Each row is one of 14 crystals of two elements, with its maximum zone-centre phonon frequency without LO shift and volume per atom as calculated with TPSS in VASP.

| crystal | max. phonon at Γ, no LO shift (cm⁻¹) | volume per atom (Å³) |
|---|---|---|
| PbSe (rock salt) | 54.3 | 29.771 |
| BaSb2 (P6/mmm) | 98.1 | 36.068 |
| CdTe (wurtzite) | 134.2 | 36.143 |
| LaSn3 (Cu3Au type) | 146.9 | 27.240 |
| NiGe (CsCl type) | 160.0 | 12.740 |
| PdTe2 (CdI2 type) | 177.8 | 24.962 |
| GaSb (zinc blende) | 210.1 | 29.396 |
| CdS (zinc blende) | 219.4 | 26.135 |
| HfGe (rock salt) | 230.1 | 19.444 |
| NbMo3 (Cu3Au type) | 260.5 | 16.539 |
| Al2Pt (antifluorite) | 291.6 | 17.315 |
| TiSi (Cmmm) | 371.7 | 14.226 |
| VN (rock salt) | 417.0 | 8.686 |
| InN (wurtzite) | 552.6 | 15.997 |

Nothing in the table has a maximum zone-centre phonon frequency without LO shift above that of InN, 552.6 cm⁻¹, or below that of PbSe, 54.3 cm⁻¹. As a rough rule in this table, a larger volume per atom goes along with a lower maximum zone-centre phonon frequency without LO shift, with some exceptions. Take HfGe and NiGe, though. The volume per atom of HfGe is larger, 19.444 Å³ to 12.740 Å³, but its maximum zone-centre phonon frequency without LO shift, at 230.1 cm⁻¹, is higher than the 160.0 cm⁻¹ of NiGe. If you put CdTe next to PbSe, you see the tendency fail again. The volume per atom of CdTe is larger (36.143 Å³ against 29.771 Å³), but its maximum zone-centre phonon frequency without LO shift (134.2 cm⁻¹) is higher than that of PbSe (54.3 cm⁻¹).